**Young's modulus and Poisson's ratio for a set of crystals of three elements**

The table covers 10 crystals of three elements. Each row gives Young's modulus and Poisson's ratio as calculated with WC, using Quantum ESPRESSO.

```
crystal,Young's modulus (GPa),Poisson's ratio
RbAlO2 (Fd-3m),107,0.31
Hg3PbTe4 (P-43m),11,0.45
TaFeSb (half-Heusler),244,0.29
Sc3PbC (Pm-3m),196,0.19
ZrFe2Sn (Heusler),268,0.26
Y2PN (P4/mmm),198,0.21
KAlO2 (Fd-3m),96,0.33
CsAlO2 (Fd-3m),120,0.30
HfRh3B (Pm-3m),291,0.30
LaRh3B (Pm-3m),190,0.33
```

Hg3PbTe4 has the highest Poisson's ratio in the table, 0.45, and Sc3PbC the lowest, 0.19. As a rule, though not a strict one, a crystal with a higher Poisson's ratio has a lower Young's modulus. HfRh3B and Sc3PbC go against this: HfRh3B has the higher Poisson's ratio (0.30 against 0.19), yet its Young's modulus is higher, 291 GPa against 196 GPa.